The following 9 crystals that contain chlorine are listed with their mean nearest-neighbour distance, elastic constant C12 and elastic constant C44, as calculated with PBE in the program CP2K.

\begin{tabular}{lrrrr}
\hline
crystal & structure & mean nearest-neighbour distance (Å) & C12 (GPa) & C44 (GPa) \\
\hline
ZnCl2 & I-42d & 2.3053 & -2.43 & 8.2 \\
Li4PCl & R-3m & 2.4606 & 11.65 & 11.5 \\
Li5BrCl4 & R-3m & 2.6109 & 16.81 & 19.8 \\
YCl3 & ReO3 type & 2.6355 & 6.08 & 7.1 \\
K2WCl6 & Fm-3m & 2.6360 & 10.31 & 8.1 \\
K2ReCl6 & Fm-3m & 2.6369 & 8.95 & 7.7 \\
La2AsClF2 & P4mm & 2.7067 & 37.06 & 25.6 \\
CsHgCl3 & cubic perovskite & 2.9314 & 19.24 & 9.9 \\
CsNaCl2 & R-3m & 3.1141 & 11.46 & 11.1 \\
\hline
\end{tabular}

Crystals with a higher elastic constant C44 tend to have a higher elastic constant C12 as well. One counterexample is ZnCl2, whose elastic constant C44 of 8.2 GPa is higher than that of K2ReCl6 (7.7 GPa), although its elastic constant C12, -2.43 GPa, is lower than the 8.95 GPa of K2ReCl6. Among these crystals, the elastic constant C12 is highest for La2AsClF2 and lowest for ZnCl2, at 37.06 GPa and -2.43 GPa respectively.